What follows is a table of 9 films with (11-20) faces. The band gap and surface energy given for each were calculated in SIESTA with PBEsol.

| crystal | crystal structure | film | band gap (eV) | surface energy (J/m²) |
|---|---|---|---|---|
| Mg4TeS3(11-20) | P3m1 | 4.2 Å | 2.756 | 0.44 |
| MgZn2HgS4(11-20) | P3m1 | 9.8 Å | 2.036 | 0.48 |
| CaZnCdSb2(11-20) | P3m1 | 4.5 Å | 1.500 | 0.55 |
| Mg4InSb(11-20) | R-3m | 7.1 Å | 0.000 | 0.69 |
| CrTe(11-20) | NiAs type | 8.1 Å | 0.000 | 0.70 |
| LiCoSeO(11-20) | R3m | 9.4 Å | 0.000 | 1.06 |
| PtRh(11-20) | R-3m | 6.8 Å | 0.000 | 2.72 |
| TiTaAl2Ru4(11-20) | R-3m | 4.3 Å | 0.000 | 2.86 |
| TaP(11-20) | WC type | 10.0 Å | 0.000 | 2.98 |

Of all the crystals in the table, TaP(11-20) has the highest surface energy, 2.98 J/m², and Mg4TeS3(11-20) the lowest, 0.44 J/m². On the whole, the surface energy is lower where the band gap is larger. This is a tendency, not a strict law. Averaged over the 3 crystals that contain magnesium, the surface energy comes to 0.54 J/m², compared with 1.81 J/m² for the rest.